### Computed band gap, ionisation energy and electron affinity for a set of films that contain aluminium

For 10 films that contain aluminium, the band gap, ionisation energy and electron affinity were calculated with r2SCAN+rVV10 in VASP 6.6.1. The values are given below. Relaxation of the structures had been done with PBEsol in advance.

| crystal | crystal structure | film | band gap (eV) | ionisation energy (eV) | electron affinity (eV) |
|---|---|---|---|---|---|
| AlN(10-10) | wurtzite | 13.5 Å | 3.2 | 5.90 | 2.73 |
| AlBN2(11-20) | P3m1 | 8.6 Å | 3.1 | 5.34 | 2.25 |
| Al2CO(11-20) | P-6m2 | 6.9 Å | 2.7 | 5.45 | 2.80 |
| Al5As3P2(100) | I-4m2 | 4.0 Å | 2.3 | 5.95 | 3.68 |
| AlGaInAs3(11-20) | P3m1 | 4.1 Å | 1.9 | 5.56 | 3.62 |
| AlGa4As4P(100) | I-4m2 | 8.0 Å | 1.3 | 5.37 | 4.10 |
| AlSb(110) | zinc blende | 8.7 Å | 0.9 | 5.12 | 4.22 |
| Al3InBi3As(010) | Cm | 8.9 Å | 0.8 | 4.73 | 3.92 |
| Al2SbP(11-20) | R3m | 10.3 Å | 0.6 | 5.19 | 4.59 |
| AlIn2Sb2As(11-20) | P3m1 | 6.6 Å | 0.4 | 5.06 | 4.64 |

A larger band gap tends to go with a higher ionisation energy, though not in every case. AlBN2(11-20) and AlGaInAs3(11-20) run against this. AlBN2(11-20) has the larger band gap (3.1 eV against 1.9 eV), but its ionisation energy, 5.34 eV, is lower than the 5.56 eV of AlGaInAs3(11-20). Averaged over the 3 crystals that contain indium, the ionisation energy is 5.12 eV. Over the remaining crystals it is 5.47 eV.